### Band gap and energy above the bulk of sheets that contain bismuth

Using VASP 6.6.1 with PBE+D3(BJ), we calculated the band gap and energy above the bulk of 14 sheets that contain bismuth. The table summarises these values.

```
crystal                form  band gap (eV)  energy above the bulk (J/m²)
Bi2I5Br            2 layers            2.3                         0.198
BiI3           single layer            2.6                         0.207
LaBiI2O2           2 layers            1.3                         0.331
Bi2Se3         single layer            0.9                         0.402
ScBiSb2Te3Se3  single layer            0.8                         0.418
AuBiAsBr       single layer            0.0                         0.420
InBi2SbTe3Se3      2 layers            0.4                         0.424
BiSb3Te5Se         3 layers            0.2                         0.455
InBiSb4Te9     single layer            0.4                         0.456
BiSbN2F2       single layer            1.8                         0.491
ScBiTeSe2          3 layers            0.0                         0.564
VBiC2              3 layers            0.0                         0.641
NiBBiN             2 layers            0.0                         0.890
NaBiAsBr           2 layers            0.0                         1.413
```

There is a general tendency for the band gap to be smaller in crystals whose energy above the bulk is higher. An exception appears with BiSbN2F2 and AuBiAsBr. The band gap of BiSbN2F2 is larger (1.8 eV, against 0.0 eV for AuBiAsBr), even though BiSbN2F2 has the higher energy above the bulk (0.491 J/m², against 0.420 J/m²).